**Maximum atomic spin moments in crystals that contain ruthenium**

Calculations with optB88-vdW, performed in VASP 6.6.1, provide the maximum atomic spin moments of 14 crystals that contain ruthenium, which are shown in the table. Structural relaxation was done separately, with PBEsol, before the properties were calculated. The column for mean atomic mass comes from the chemical formula alone and not from the calculations.

```
crystal                    max. spin moment of an atom (μB)  mean atomic mass (u)
Mn3RuTe8 (R-3)                                        1.275                107.22
Mn2PtRuSb2 (Pmn2_1)                                   3.210                108.26
AlRuN2 (P-4m2)                                        0.375                 39.02
Zr2VRu3Si3 (Amm2)                                     0.744                 68.98
Mn2PtRuP2 (Pmn2_1)                                    2.991                 78.00
Mn2PtRuAs2 (Pmn2_1)                                   3.221                 92.64
CoRu2Sn (P4_2/mmc)                                    1.811                 94.95
CoRu2Sn (Heusler)                                     1.338                 94.95
Mn3RuSe8 (R-3)                                        1.178                 74.80
CaRuO3 (cubic perovskite)                             1.140                 37.83
Mn3RuS8 (R-3)                                         1.093                 43.53
Sr2HfRuO6 (I4/m)                                      1.383                 55.08
BaRuO3 (cubic perovskite)                             0.865                 57.28
CoRu2Sn (Pm-3m)                                       1.917                 94.95
```

The values of maximum atomic spin moment span the interval between AlRuN2, at 0.375 μB, and Mn2PtRuAs2, at 3.221 μB. In general, the maximum atomic spin moment is larger where the mean atomic mass is higher, with some exceptions. The comparison of Mn3RuTe8 with Mn2PtRuP2 runs against this pattern. Although Mn3RuTe8 has a higher mean atomic mass (107.22 u versus 78.00 u), its maximum atomic spin moment of 1.275 μB is smaller than that of Mn2PtRuP2 (2.991 μB). A similar mean atomic mass does not guarantee a similar maximum atomic spin moment. For Mn3RuTe8 the two values are 107.22 u and 1.275 μB, and for Mn2PtRuSb2 they are 108.26 u and 3.210 μB. If the table is divided into the 3 crystals that contain platinum and the others, the mean maximum atomic spin moment of the two groups is 3.141 μB and 1.193 μB respectively.